This table covers 11 crystals of space group P-4m2 that contain phosphorus. For each, it gives the Young's modulus and elastic constant C11. We calculated them with PBE in VASP 6.6.1.

| crystal | Young's modulus (GPa) | C11 (GPa) |
|---|---|---|
| Ga2AsP | 112.0 | 138.1 |
| Ga2SbP | 90.0 | 110.3 |
| Al4AsP3 | 113.9 | 148.2 |
| AlGa3P4 | 124.2 | 154.4 |
| In2AsP | 70.5 | 95.8 |
| Al3GaSb2P2 | 90.8 | 119.7 |
| InBP2 | 138.1 | 169.9 |
| Al2AsP | 109.0 | 141.1 |
| AlGaIn2P4 | 97.7 | 128.2 |
| Zn3Sn2PbP6 | 92.4 | 121.0 |
| Al2GaInP4 | 108.2 | 141.2 |

Crystals with a higher elastic constant C11 mostly have a higher Young's modulus as well. An exception is Al2GaInP4. Its elastic constant C11 of 141.2 GPa is higher than the 138.1 GPa of Ga2AsP. Its Young's modulus of 108.2 GPa is lower than the 112.0 GPa of Ga2AsP. Along Al2AsP 109.0 GPa, Ga2AsP 112.0 GPa, In2AsP 70.5 GPa, only one element is replaced, each time by the next one down its group. The Young's modulus changes direction along the way.